The table below lists the bulk modulus and effective electron mass of 6 crystals that contain oxygen, calculated at the PBEsol level with ABINIT.

```
crystal         structure  bulk modulus (GPa)  electron mass (mₑ)
Ta2PbO6             P-31m              104.71                 0.9
SnSiO4              F-43m              109.58                 0.5
KNbO3                 R3m              132.48                 0.7
ZnO              wurtzite              145.17                 0.1
SrSnO3   cubic perovskite              156.05                 0.2
AlInO3                R3c              181.34                 0.3
```

The largest effective electron mass belongs to Ta2PbO6 (0.9 mₑ) and the smallest to ZnO (0.1 mₑ). There is a general tendency for the bulk modulus to be lower where the effective electron mass is larger. AlInO3 and ZnO are an exception: the effective electron mass of AlInO3 is larger (0.3 mₑ against 0.1 mₑ), but its bulk modulus of 181.34 GPa is higher than that of ZnO (145.17 GPa).